### Calculated change in volume per atom and distance to the site's neighbours of point defects in crystals that contain selenium

We calculated the change in volume per atom and distance to the site's neighbours of 13 point defects in crystals that contain selenium with r2SCAN+D3(BJ). The calculations were run in the unnamed code. The results are in the table.

| crystal | crystal structure | defect | change in volume (%) | mean distance to neighbours (Å) |
|---|---|---|---|---|
| GaIn3Te2Se2 | P3m1 | 8.33% Si | -1.1 | 2.563 |
| MoSeS | P-6m2 | V-doped, cell of 24 atoms | -1.1 | 2.364 |
| Cd3SeS2 | I-4m2 | P-doped, cell of 30 atoms | -0.8 | 2.503 |
| MoSe2 | P6_3/mmc | 12.5% V | -0.7 | 2.478 |
| AgBiP2Se6 | R-3 | As-doped, cell of 40 atoms | -0.2 | 2.271 |
| Ga2Tl2TeSe3 | R3m | 16.7% Sb | 0.3 | 2.605 |
| AlCuSeS | Cm | Sb-doped, −2.25% biaxial strain in the (11-20) plane, cell of 36 atoms | 0.6 | 2.556 |
| WMoSe2S2 | P3m1 | Br-doped, cell of 36 atoms | 0.8 | 2.639 |
| HfSn2SeS5 | P3m1 | Te-doped, cell of 36 atoms | 1.3 | 2.839 |
| TiSe5 | Cmcm | 5% Te | 1.5 | 2.709 |
| Bi2SeO2 | I4/mmm | Sb-doped, cell of 25 atoms | 2.3 | 3.566 |
| Ga3InTeSe3 | P3m1 | 16.7% Bi | 2.4 | 2.795 |
| PtSe2 | CdI2 type | Y-doped, cell of 27 atoms | 8.3 | 2.787 |

There is a trend in the table. Crystals with a larger change in volume per atom tend to have a larger distance to the site's neighbours. The trend does not hold for As-doped AgBiP2Se6 and GaIn3Te2Se2 with 8.33% Si. As-doped AgBiP2Se6 has a change in volume per atom of -0.2 % and GaIn3Te2Se2 with 8.33% Si one of -1.1 %. Still, the distance to the site's neighbours of As-doped AgBiP2Se6 is smaller: 2.271 Å against 2.563 Å.